# Results for crystals of space group Amm2: density of states near the Fermi level and mean nearest-neighbour distance

The density of states near the Fermi level and mean nearest-neighbour distance of 16 crystals of space group Amm2 were computed with PBE. VASP was used for all runs, and the table shows the results.

```
crystal	DOS within 0.2 eV of the Fermi level (states/eV per atom)	mean nearest-neighbour distance (Å)
Ta2WCN2	0.141	2.07
Ta2MoCN2	0.183	2.07
TaNb2P3	0.206	2.54
In3B5C	0.220	1.96
IrMoO5	0.282	1.90
LiGe2C4	0.303	1.71
YPdC2	0.339	1.88
In3AuAs3P	0.358	2.56
Hf3VCN3	0.364	2.21
FeIrP	0.394	2.26
Ca2AgSi	0.610	2.93
Cr2PI	0.673	2.56
Zr3Ta3Ga4	0.732	2.64
Lu2Zr3Al3	0.816	3.01
ZrNbZn2	1.126	2.66
CoNi3Pd2	1.395	2.51
```

The mean nearest-neighbour distance ranges from 1.71 Å for LiGe2C4 to 3.01 Å for Lu2Zr3Al3. In general, a higher density of states near the Fermi level goes with a larger mean nearest-neighbour distance. CoNi3Pd2 and Ca2AgSi break the tendency. With 1.395 states/eV per atom, CoNi3Pd2 has a higher density of states near the Fermi level than Ca2AgSi, which has 0.610 states/eV per atom. Yet the mean nearest-neighbour distance of CoNi3Pd2, 2.51 Å, is smaller than that of Ca2AgSi, 2.93 Å.